Calculated ionisation energy and electron affinity for films that contain nitrogen

Listed here are 14 films that contain nitrogen, each with its ionisation energy and electron affinity as calculated in SIESTA 5.4.2 at the PBEsol level.

| crystal | crystal structure | film | ionisation energy (eV) | electron affinity (eV) |
|---|---|---|---|---|
| Li2SnN2(11-20) | P-3m1 | 6.5 Å | 4.235 | 3.45 |
| Ge2SiN4(010) | P2_1/m | 6.0 Å | 6.089 | 4.73 |
| Y2ScN3(001) | – | 15 Å, Sc at the surface | 3.956 | 3.93 |
| Cs2NF(100) | – | 7 Å, Cs at the surface | 3.670 | 3.08 |
| Sc3GaIn2N6(010) | C2/m | 14.4 Å | 3.872 | 3.19 |
| BN(11-20) | wurtzite | 3.8 Å | 6.263 | 4.17 |
| YScIn2N4(010) | C2/m | 6.7 Å | 3.865 | 3.56 |
| LaY2N3(001) | – | 15 Å, La at the surface | 1.596 | 1.58 |
| GaIn3N4(11-20) | R3m | 8.6 Å | 5.064 | 4.57 |
| ScAlInN3(11-20) | P3m1 | 9.4 Å | 4.071 | 3.68 |
| AlGaAsN(11-20) | P3m1 | 3.6 Å | 5.399 | 3.15 |
| InN(11-20) | wurtzite | 9.0 Å | 5.396 | 4.89 |
| YN(001) | – | 15 Å, Y at the surface | 2.961 | 2.90 |
| GaAlN2(010) | Pmc2_1 | 10.9 Å | 5.831 | 3.47 |

Of all the crystals in the table, InN(11-20) has the largest electron affinity at 4.89 eV, while LaY2N3(001) has the smallest at 1.58 eV. The ionisation energy and the electron affinity broadly move together here, with a higher ionisation energy typically paired with a larger electron affinity.

AlGaAsN(11-20) and Y2ScN3(001) break the pattern: AlGaAsN(11-20) has the higher ionisation energy of the two (5.399 eV versus 3.956 eV), and still its electron affinity (3.15 eV) is smaller than that of Y2ScN3(001) (3.93 eV). Likewise, BN(11-20) has a higher ionisation energy than InN(11-20), with 6.263 eV against 5.396 eV, and still its electron affinity of 4.17 eV is smaller than the 4.89 eV found for InN(11-20). A similar ionisation energy does not guarantee a similar electron affinity, as AlGaAsN(11-20) and InN(11-20) show. Their ionisation energy values are 5.399 eV and 5.396 eV, but their electron affinity values are 3.15 eV and 4.89 eV. Taken as a group, the 4 crystals that contain yttrium have a mean electron affinity of 2.99 eV, the others one of 3.84 eV.